### Crystals of space group R3m: band gaps

Collected here are 10 crystals of space group R3m together with their band gaps, as calculated in FLEUR with PBE. The geometries were taken from an earlier relaxation with PBEsol, a method different from the one used here. The mean atomic mass listed here follows from the formula and is not an outcome of the calculations.

| crystal | band gap (eV) | mean atomic mass (u) |
|---|---|---|
| AuBiSeS | 0.00 | 129 |
| HfTaVC2 | 0.00 | 87 |
| SnPbTeS | 0.16 | 121 |
| GeS | 0.26 | 52 |
| GeSe | 0.28 | 76 |
| VTlC2 | 0.35 | 70 |
| GeTe | 0.40 | 100 |
| Na2Li2TeO | 1.01 | 34 |
| SrSnPCl | 1.31 | 68 |
| CaTiO3 | 2.36 | 27 |

Crystals with a higher mean atomic mass tend to have a smaller band gap. Not every pair fits, however. Compared with GeS, GeTe has the higher mean atomic mass, 100 u against 52 u, and still its band gap of 0.40 eV is larger than the 0.26 eV of GeS. The band gaps here come from PBE, which usually places them below the measured ones.